**Crystals of space group P-6m2 that contain sulfur: calculated lattice parameter a and effective electron mass**

The table lists the lattice parameter a and effective electron mass of 10 crystals of space group P-6m2 that contain sulfur. All values were calculated with PBEsol in the unnamed plane-wave code.

```
crystal	a (Å)	electron mass (mₑ)
AuBiS2	4.08	0.39
AlGaIn2S6	3.95	0.09
BaLa3As3S	5.15	1.12
Pb6SeS5	5.00	0.27
SrLa3As3S	5.08	0.91
Pb4Se3S	5.08	0.24
La2HSeSF	4.11	0.40
Mg4As2S	4.40	0.13
CaLa3As3S	5.03	0.60
NaBiS2	4.00	0.24
```

In most cases, a larger lattice parameter a goes with a larger effective electron mass. Pb4Se3S and La2HSeSF go against this tendency. The lattice parameter a of Pb4Se3S is larger, 5.08 Å against 4.11 Å. Yet its effective electron mass is smaller, 0.24 mₑ against 0.40 mₑ. Mg4As2S and AuBiS2 also depart from the trend. With 4.40 Å, Mg4As2S has a larger lattice parameter a than AuBiS2, which has 4.08 Å. The effective electron mass of Mg4As2S (0.13 mₑ) is still smaller than the effective electron mass of AuBiS2 (0.39 mₑ). Among the crystals, 4 contain lanthanum. Their mean effective electron mass is 0.76 mₑ, against 0.23 mₑ for the rest. The effective electron mass of BaLa3As3S is 1.12 mₑ, the largest in the table. The effective electron mass of AlGaIn2S6 is 0.09 mₑ, the smallest. Along CaLa3As3S 0.60 mₑ, SrLa3As3S 0.91 mₑ, BaLa3As3S 1.12 mₑ, one element is replaced by the next one down its group. Each step raises the effective electron mass.